Minimum optical phonon frequency, volume per atom and Young's modulus across crystals of space group Pm

For 16 crystals of space group Pm, the minimum optical phonon frequency, volume per atom and Young's modulus were calculated with PET-MAD-S 1.6 using UPET, and the results are collected below.

```
crystal      min. optical phonon at Γ (cm⁻¹)  volume per atom (Å³)  Young's modulus (GPa)
In2BSb2As                                 37                 26.53                   70.2
In2AsP                                    43                 27.03                   69.9
Zr3HfSi4                                 121                 17.50                  220.0
Ge4Te3Se                                  59                 26.98                   54.1
Ga6Sb3AsP2                                50                 24.83                   90.7
NaScAl4                                   79                 19.37                   63.5
Si5C7                                    155                  9.33                  443.9
Si5Ge7                                    64                 21.64                  114.1
Si3GeSnC3                                107                 15.26                  140.3
HfTi7Si8                                  90                 15.10                  230.7
Ti3VB4                                   243                 10.23                  387.2
Al2In2BiAs3                               45                 27.77                   70.5
CsRbGe2Cl6                                19                 33.00                   11.7
Y2GaBSb4                                  52                 27.30                   84.5
Zr4GeP7                                  100                 17.10                  188.3
TaW2Mo3                                  104                 16.16                  256.9
```

- In general, where the minimum optical phonon frequency is higher, the volume per atom is smaller, with some exceptions.
- Zr3HfSi4 and HfTi7Si8 go against this: Zr3HfSi4 has a minimum optical phonon frequency of 121 cm⁻¹ and HfTi7Si8 one of 90 cm⁻¹, but the volume per atom is 17.50 Å³ for Zr3HfSi4 and 15.10 Å³ for HfTi7Si8, so that of Zr3HfSi4 is larger.
- Of all the crystals listed, CsRbGe2Cl6 comes out with the largest volume per atom (33.00 Å³), while Si5C7 has the smallest (9.33 Å³).